For 7 crystals of space group Pmmm that contain germanium we tabulate the Fermi velocity and density of states near the Fermi level. These are computed results, obtained with TPSS using VASP. Before these calculations, the structures were relaxed using r2SCAN, which is not the method used for the values here. Bear in mind that the mean atomic mass is a property of the formula alone and not an output of the calculations.

| crystal | mean atomic mass (u) | mean Fermi velocity (×10⁵ m/s) | DOS within 0.2 eV of the Fermi level (states/eV per atom) |
|---|---|---|---|
| Ta2SiGe | 116 | 7.6 | 0.424 |
| W2SiGe | 117 | 6.4 | 0.660 |
| ZrTiSiGe | 60 | 3.6 | 0.520 |
| ZrHfSiGe | 93 | 4.4 | 0.408 |
| Zr2SiGe | 71 | 4.2 | 0.412 |
| ZrMoSiGe | 72 | 5.5 | 0.554 |
| Ti2SiGe | 49 | 3.8 | 0.589 |

The highest Fermi velocity in the table belongs to Ta2SiGe, at 7.6 ×10⁵ m/s, and the lowest to ZrTiSiGe, at 3.6 ×10⁵ m/s. The Fermi velocity and the mean atomic mass tend to rise together: a higher Fermi velocity mostly goes with a higher mean atomic mass. Compare Ta2SiGe with W2SiGe. The Fermi velocity is 7.6 ×10⁵ m/s for Ta2SiGe and 6.4 ×10⁵ m/s for W2SiGe, so Ta2SiGe has the higher Fermi velocity, but its mean atomic mass is lower: 116 u against 117 u. Of the crystals in the table, 4 contain zirconium. Their Fermi velocity averages 4.4 ×10⁵ m/s, against 5.9 ×10⁵ m/s for the others. Calculations of this kind do not show whether all of these crystals can actually be made, and some of them exist only on paper.